Sheets that contain selenium compared by work function and density of states near the Fermi level

The table covers 6 sheets that contain selenium. Each row gives work function and density of states near the Fermi level as calculated with LDA, using SIESTA 5.4.2. Before these calculations, PBE serves to relax the crystal structures.

```json
[
  {"crystal": "TaNbMo2Se8", "work function (eV)": 5.7, "DOS within 0.2 eV of the Fermi level (states/eV per atom)": 0.6},
  {"crystal": "ZrTaMo2Se8", "work function (eV)": 5.8, "DOS within 0.2 eV of the Fermi level (states/eV per atom)": 0.7},
  {"crystal": "ReSeS", "work function (eV)": 4.7, "DOS within 0.2 eV of the Fermi level (states/eV per atom)": 0.3},
  {"crystal": "TiTaMo2Se8", "work function (eV)": 5.8, "DOS within 0.2 eV of the Fermi level (states/eV per atom)": 0.7},
  {"crystal": "ReMoSe4", "work function (eV)": 4.6, "DOS within 0.2 eV of the Fermi level (states/eV per atom)": 0.5},
  {"crystal": "TaWMo2Se8", "work function (eV)": 5.6, "DOS within 0.2 eV of the Fermi level (states/eV per atom)": 0.5}
]
```

On the whole, the density of states near the Fermi level rises with the work function: where the work function is larger, the density of states near the Fermi level tends to be higher too. ReSeS and ReMoSe4 go against this: ReSeS has the larger work function (4.7 eV against 4.6 eV), yet its density of states near the Fermi level is lower, 0.3 states/eV per atom against 0.5 states/eV per atom.